With PET-OMAD-S in UPET 0.3.1, the volume per atom and density were calculated for 14 crystals of two elements. The table collects the results. The mean atomic mass is not a result of the calculations. It follows directly from the chemical formula.

| crystal | structure | volume per atom (Å³) | density (g/cm³) | mean atomic mass (u) |
|---|---|---|---|---|
| Ru3O | P-31c | 12.1 | 10.9 | 79.8 |
| CuIr2 | I4/mcm | 13.4 | 18.5 | 149.3 |
| IrRu | P-6m2 | 13.7 | 17.8 | 146.6 |
| PtIr3 | Cmmm | 14.2 | 22.5 | 192.9 |
| HfSi2 | P6_422 | 15.8 | 8.2 | 78.2 |
| ZrAl2 | P6_3/mmc | 17.3 | 4.6 | 48.4 |
| AsS | rock salt | 18.6 | 4.8 | 53.5 |
| Si13Ge | Cm | 20.2 | 2.6 | 31.3 |
| Cd2Pt | antifluorite | 21.2 | 11.0 | 140.0 |
| LiMg | P-6m2 | 21.4 | 1.2 | 15.6 |
| SiGe7 | Cm | 22.4 | 5.0 | 67.1 |
| Al2Se3 | P6_1 | 24.2 | 4.0 | 58.2 |
| LiBr | zinc blende | 24.5 | 2.9 | 43.4 |
| MgSe | P4_2/mnm | 27.3 | 3.1 | 51.6 |

At the top end of the volume per atom range stands MgSe with 27.3 Å³. The bottom end is Ru3O with 12.1 Å³. A larger volume per atom usually comes with a lower density in this table, with some exceptions. Not every pair follows this. PtIr3 has a larger volume per atom than Ru3O, 14.2 Å³ against 12.1 Å³, yet its density is higher: 22.5 g/cm³ against 10.9 g/cm³. PtIr3 is the denser of the two even though its volume per atom is larger. The reason is that its atoms are heavier on average, with a mean atomic mass of 192.9 u against 79.8 u for Ru3O. Likewise, Cd2Pt has a larger volume per atom than ZrAl2 (21.2 Å³ and 17.3 Å³, respectively), while its density is higher than that of ZrAl2 (11.0 g/cm³ against 4.6 g/cm³). For Cd2Pt, the larger volume per atom is outweighed by heavier atoms: a mean atomic mass of 140.0 u against 48.4 u for ZrAl2. This is why Cd2Pt is the denser of the two.